Using GPAW 26.7.0 with PBEsol, the surface energy, work function and density of states near the Fermi level were calculated for 14 films with (10-11) faces, and the results are collected in the table below.

| crystal | crystal structure | film | surface energy (J/m²) | work function (eV) | DOS within 0.2 eV of the Fermi level (states/eV per atom) |
|---|---|---|---|---|---|
| NbCo6Ge6(10-11) | P6/mmm | 3.7 Å | 1.770 | 4.72 | 0.9 |
| SrAl2Si2(10-11) | P-3m1 | 9.7 Å | 0.653 | 3.61 | 0.1 |
| Ba2N(10-11) | R-3m | 6.7 Å | 0.285 | 2.17 | 0.5 |
| Y(10-11) | hcp | 5.4 Å | 1.047 | 3.21 | 2.3 |
| HfFe6Ge6(10-11) | P6/mmm | 7.5 Å | 1.713 | 4.65 | 0.9 |
| Ta2NbC3(10-11) | P-62m | 10.0 Å | 2.429 | 4.81 | 0.4 |
| Rh(10-11) | hcp | 6.2 Å | 2.451 | 5.17 | 1.8 |
| CaSi2(10-11) | R-3m | 12.9 Å | 1.034 | 3.97 | 0.4 |
| Y2C(10-11) | R-3m | 9.1 Å | 1.279 | 2.76 | 1.0 |
| Li3In2(10-11) | R-3m | 3.9 Å | 0.791 | 2.84 | 0.7 |
| MgAl2(10-11) | P-3m1 | 10.1 Å | 0.810 | 3.87 | 0.5 |
| SnP3(10-11) | R-3m | 10.9 Å | 0.426 | 4.43 | 0.2 |
| Li3Ga2(10-11) | R-3m | 10.9 Å | 0.816 | 3.07 | 0.3 |
| AlB2(10-11) | P6/mmm | 12.2 Å | 1.745 | 4.58 | 0.1 |

Crystals with a larger work function mostly have a higher surface energy as well, although this is a tendency and not a strict rule. SnP3(10-11) departs from this tendency: its work function is larger than that of Y2C(10-11) (4.43 eV against 2.76 eV), yet its surface energy is lower (0.426 J/m² against 1.279 J/m²). Looking at the work function, the two ends of the range are Rh(10-11) with 5.17 eV and Ba2N(10-11) with 2.17 eV.